Listed below are 16 crystals of space group P1 together with their volume per atom, band gap and effective electron mass. These quantities were computed at the r2SCAN level, and the unnamed code was used for all calculations.

```
crystal        volume per atom (Å³)  band gap (eV)  electron mass (mₑ)
GaIn5As2P4                    25.61          0.783                0.06
Zn2HgTe3                      27.80          0.501                0.10
GaAg2BSe3S                    21.01          1.558                0.16
Si14Ge4SnC                    19.93          0.530                0.28
Zn2HgSe3                      22.54          0.653                0.16
AlGa3InBP6                    19.40          1.486                0.37
Cd2SiGeAs3P                   23.87          0.873                0.07
Si2Sn2Se7S                    29.07          2.027                0.86
Sc7Ga5Ge6O30                  12.00          4.021                0.42
Cs4GeSnI7Cl5                  40.49          0.847                0.48
ZrSi3Ge2O12                   13.98          5.133                0.59
Ge3Se4O2                      23.27          1.663                0.39
HfSiGe4Sn2O16                 16.24          3.743                0.57
Si3GeO8                       17.51          5.782                0.63
YAl6InO12                     10.77          4.356                0.39
Zn2HgS3                       19.64          1.168                0.20
```

The largest effective electron mass in the table is found for Si2Sn2Se7S (0.86 mₑ), and the smallest for GaIn5As2P4 (0.06 mₑ). Crystals with a larger effective electron mass tend to have a larger band gap as well. A deviation is observed for Si14Ge4SnC compared with Cd2SiGeAs3P. Its effective electron mass is larger (0.28 mₑ against 0.07 mₑ), but its band gap (0.530 eV) is smaller than that of Cd2SiGeAs3P (0.873 eV). For the 4 crystals that contain tin, the effective electron mass averages 0.55 mₑ, against 0.29 mₑ for all other entries.